Below are the formation energy, mean nearest-neighbour distance and density of 11 crystals of the CsCl type. The values are results of PET-OMat-S calculations carried out with UPET 0.3.1.

```
crystal,formation energy (eV/atom),mean nearest-neighbour distance (Å),density (g/cm³)
ReW,0.10,2.728,19.65
NiW,0.33,2.597,14.93
CuW,0.62,2.627,14.72
ZnAu,-0.22,2.759,13.48
TiAu,-0.35,2.831,11.63
InCo,0.13,2.706,9.46
NiCu,0.08,2.444,9.03
TlSe,-0.08,3.260,8.82
LiPb,-0.29,3.089,7.84
YSb,-0.82,3.294,6.36
AgCl,-0.43,2.968,5.91
```

Crystals with a larger mean nearest-neighbour distance mostly have a lower formation energy. The trend is broken by TlSe and TiAu. With 3.260 Å, TlSe has a larger mean nearest-neighbour distance than TiAu with 2.831 Å, but the formation energy of TlSe (-0.08 eV/atom) is higher than that of TiAu (-0.35 eV/atom). The mean nearest-neighbour distance ranges from 2.444 Å for NiCu to 3.294 Å for YSb.